For 6 films with (100) faces, we calculated the density of states near the Fermi level and work function with BLYP, using SIESTA. The results are collected in the table below. The relaxation of the structures was carried out with PBEsol, before the calculations reported here.

```
crystal	crystal structure	film	DOS within 0.2 eV of the Fermi level (states/eV per atom)	work function (eV)
WO2(100)	rutile	12.4 Å	0.337	5.7
ZrTi4N5(100)	C2/m	8.8 Å	0.433	3.2
TiNbO4(100)	I-4m2	7.8 Å	0.179	3.5
LiSc(100)	P4/nmm	6.4 Å	1.065	2.0
Hf2Pd(100)	I4/mmm	9.8 Å	0.784	2.8
Ti2Si3Ge(100)	C2	8.4 Å	0.485	3.6
```

WO2(100) has the largest work function in the table, 5.7 eV, and LiSc(100) the smallest, 2.0 eV. In most cases, the crystal with the larger work function has the lower density of states near the Fermi level. An example that does not fit is WO2(100), whose work function (5.7 eV) is larger than that of TiNbO4(100) (3.5 eV), although its density of states near the Fermi level (0.337 states/eV per atom) is higher than that of TiNbO4(100) (0.179 states/eV per atom).